# Crystals of three elements, calculated volume per atom, formation energy and density

For 8 crystals of three elements we calculated the volume per atom, formation energy and density with optB88-vdW in SIESTA. The values are set out in the following table. The mean atomic mass is not a calculated result: it follows directly from the chemical formula.

```
crystal                    volume per atom (Å³)  mean atomic mass (u)  formation energy (eV/atom)  density (g/cm³)
Ca2CuO3 (Immm)                             12.7                 31.95                       -2.54              4.2
CaTaO3 (cubic perovskite)                  12.9                 53.80                       -3.25              6.9
CoCuAg (P3m1)                              13.7                 76.78                        0.30              9.3
NiIrSi2 (Pmn2_1)                           13.8                 76.77                       -0.54              9.2
SnPbO3 (Amm2)                              14.5                 74.78                       -1.63              8.6
TaNbO5 (I4mm)                              19.2                 50.55                       -2.83              4.4
Na2AuSb (Cmcm)                             25.8                 91.18                       -0.48              5.9
AlIn4Sb5 (R3m)                             35.5                109.51                       -0.13              5.1
```

There is a general tendency for the formation energy to be higher where the mean atomic mass is higher. CaTaO3 and Ca2CuO3 are an exception: the mean atomic mass of CaTaO3 is higher (53.80 u against 31.95 u), but its formation energy of -3.25 eV/atom is lower than that of Ca2CuO3 (-2.54 eV/atom). At the top of the range for formation energy is CoCuAg, with 0.30 eV/atom. At the bottom is CaTaO3, with -3.25 eV/atom.